The table lists density of states near the Fermi level, work function and mean nearest-neighbour distance for 9 films with (001) faces that contain cobalt, calculated with PBEsol in VASP.

<table>
<tr><th>crystal</th><th>crystal structure</th><th>film</th><th>DOS within 0.2 eV of the Fermi level (states/eV per atom)</th><th>work function (eV)</th><th>mean nearest-neighbour distance (Å)</th></tr>
<tr><td>Al4Co3(001)</td><td>C2/m</td><td>4.5 Å</td><td>1.060</td><td>4.3</td><td>2.356</td></tr>
<tr><td>Co2PdRh(001)</td><td>–</td><td>9 Å, Rh at the surface</td><td>1.280</td><td>4.9</td><td>2.479</td></tr>
<tr><td>Co4Pt2Rh3(001)</td><td>–</td><td>12 Å, Pt at the surface</td><td>1.466</td><td>5.4</td><td>2.520</td></tr>
<tr><td>TiAlCo(001)</td><td>–</td><td>8 Å, Ti at the surface</td><td>1.166</td><td>3.8</td><td>2.506</td></tr>
<tr><td>MnCoMoB4(001)</td><td>–</td><td>12 Å, Mn at the surface</td><td>0.417</td><td>4.6</td><td>1.937</td></tr>
<tr><td>Co2IrRuSi4(001)</td><td>–</td><td>9 Å, Ir at the surface</td><td>0.578</td><td>4.7</td><td>2.333</td></tr>
<tr><td>Al2Co(001)</td><td>I4/mmm</td><td>4.1 Å</td><td>1.282</td><td>3.9</td><td>2.494</td></tr>
<tr><td>Co3Cu2(001)</td><td>–</td><td>9 Å, Cu at the surface</td><td>1.037</td><td>4.7</td><td>2.444</td></tr>
<tr><td>Al5Co(001)</td><td>–</td><td>13 Å, Al at the surface</td><td>0.539</td><td>4.2</td><td>2.573</td></tr>
</table>

No crystal here exceeds the work function of Co4Pt2Rh3(001), which is 5.4 eV, and none falls below that of TiAlCo(001), which is 3.8 eV. The mean nearest-neighbour distances do not follow the work functions in any recognisable pattern.